### Crystals of space group P-3m1 and their calculated density of states near the Fermi level, volume per atom and formation energy

For 12 crystals of space group P-3m1, the density of states near the Fermi level, volume per atom and formation energy were obtained from rSCAN calculations in VASP and are collected in the following table.

```
crystal   DOS within 0.2 eV of the Fermi level (states/eV per atom)  volume per atom (Å³)  formation energy (eV/atom)
Ta2NbC3                                                        0.31                11.201                     −0.7045
ZrPdTe4                                                        0.29                29.135                     −0.6708
HfPdTe4                                                        0.28                29.639                     −0.6279
Ta2NbP3                                                        0.58                16.152                     −0.5622
SrAl2Si2                                                       0.09                22.526                     −0.3661
SrSi2Ge2                                                       0.22                22.968                     −0.1196
Ta2NbGe3                                                       0.62                17.951                      0.0000
IrMo                                                           0.88                15.096                      0.1105
TiTa                                                           1.33                17.820                      0.1587
ScTa                                                           1.09                20.602                      0.2191
HfTa                                                           1.39                20.106                      0.2590
ZrTa                                                           1.53                20.480                      0.2738
```

A higher density of states near the Fermi level is generally accompanied by a higher formation energy, although the trend is not strict. A deviation is observed for Ta2NbC3 compared with SrAl2Si2. Its density of states near the Fermi level is higher (0.31 states/eV per atom against 0.09 states/eV per atom), but its formation energy (−0.7045 eV/atom) is lower than that of SrAl2Si2 (−0.3661 eV/atom). The highest density of states near the Fermi level in the table is found for ZrTa (1.53 states/eV per atom), and the lowest for SrAl2Si2 (0.09 states/eV per atom).